# Results for crystals of space group P3m1: formation energy and volume per atom

The table lists the formation energy and volume per atom of 10 crystals of space group P3m1, as calculated at the PET-OMat-S+D3(BJ) level with UPET.

| crystal | formation energy (eV/atom) | volume per atom (Å³) |
|---|---|---|
| ZrSnSe2S2 | -0.9738 | 23.77 |
| PtSn2SeS5 | -0.4783 | 21.07 |
| CdS | -0.6843 | 25.19 |
| Ca2PI | -1.4980 | 31.66 |
| Ca2SbI | -1.3252 | 37.65 |
| Ga8Te4SeS3 | -0.4365 | 26.05 |
| Ca2AsI | -1.4799 | 33.26 |
| GeSiC2 | 0.0329 | 11.08 |
| Ca2BiI | -1.2087 | 38.97 |
| Cd2SeS | -0.6105 | 26.91 |

A larger volume per atom is, in most cases, accompanied by a lower formation energy. Not every pair fits. For Ca2BiI the volume per atom is 38.97 Å³ and the formation energy is -1.2087 eV/atom. For Ca2PI they are 31.66 Å³ and -1.4980 eV/atom. The formation energy of Ca2BiI is higher, although its volume per atom is larger. Along the series Ca2PI -1.4980 eV/atom, Ca2AsI -1.4799 eV/atom, Ca2SbI -1.3252 eV/atom, Ca2BiI -1.2087 eV/atom, obtained by replacing one element with its heavier group homologues, a steady rise in the formation energy is observed.